Films with (100) faces: minimum direct gap and electron affinity

Below you'll find minimum direct gap and electron affinity for 17 films with (100) faces. These are calculated values (r2SCAN+D3(BJ), run in the unnamed plane-wave code).

| crystal | crystal structure | film | minimum direct gap (eV) | electron affinity (eV) |
|---|---|---|---|---|
| ZrTiO4(100) | Pmma | 7.8 Å | 3.325 | 4.1 |
| SrO2(100) | Cmcm | 12.9 Å | 2.983 | 1.3 |
| ZnCd2Se2S(100) | I-4m2 | 8.4 Å | 1.944 | 4.0 |
| KLaHf2O6(100) | I-42m | 8.5 Å | 4.198 | 2.0 |
| ZnO(100) | P4_2/mnm | 8.3 Å | 1.544 | 4.2 |
| V2O5(100) | Pmmn | 8.8 Å | 1.771 | 5.7 |
| Sr2HfSnO6(100) | I4/m | 8.5 Å | 3.126 | 3.1 |
| LaScO3(100) | Pnma | 5.8 Å | 3.953 | 1.8 |
| SrCaO4(100) | I422 | 12.1 Å | 3.009 | 1.0 |
| ZrSO(100) | P4/nmm | 19.9 Å | 1.439 | 4.7 |
| ZnP2(100) | Pna2_1 | 18.4 Å | 1.857 | 3.6 |
| BaBiClO2(100) | Cmcm | 5.8 Å | 3.133 | 3.3 |
| Ag2HgGeSe4(100) | I-42m | 11.8 Å | 1.156 | 5.1 |
| Ag2SnSeS2(100) | Cmc2_1 | 6.1 Å | 1.908 | 4.2 |
| ScZrTaO6(100) | P4_2nm | 9.6 Å | 4.077 | 3.9 |
| ZrHfO4(100) | Pmmn | 7.2 Å | 4.127 | 2.0 |
| Zn2GeSnAs4(100) | I-4 | 8.6 Å | 0.597 | 4.8 |

As a rule, a larger minimum direct gap goes along with a smaller electron affinity in this table, though it doesn't hold for every pair. ScZrTaO6(100) doesn't fit that tendency. Its minimum direct gap is larger than that of SrO2(100) (4.077 eV against 2.983 eV), yet its electron affinity is larger (3.9 eV against 1.3 eV). The minimum direct gap ranges from 0.597 eV for Zn2GeSnAs4(100) up to 4.198 eV for KLaHf2O6(100).